Calculated band gaps of crystals of space group Pmmm that contain oxygen

This table gives calculated values of the band gaps for 7 crystals of space group Pmmm that contain oxygen. The calculations used PBE as implemented in GPAW 26.7.0. Structural relaxation was done beforehand with PBEsol, a different method from that of the calculations themselves. The mean atomic mass in the table is not a result of the calculations but follows directly from the chemical formula.

```
crystal,mean atomic mass (u),band gap (eV)
NbWO5,50.96,0.0
SrCaMn2O5,35.29,0.0
Ti2SiSnO8,30.88,1.4
Zr2SiSnO8,38.10,1.7
HfSi2SnO8,40.11,2.1
Hf2SiSnO8,52.65,2.3
BaZrHfPbO6,71.02,3.5
```

As a rule, the crystals with the larger band gap are also those whose mean atomic mass is higher. Zr2SiSnO8 and NbWO5 go against this tendency. The band gap of Zr2SiSnO8 is larger (1.7 eV against 0.0 eV), while its mean atomic mass is lower: 38.10 u against 50.96 u.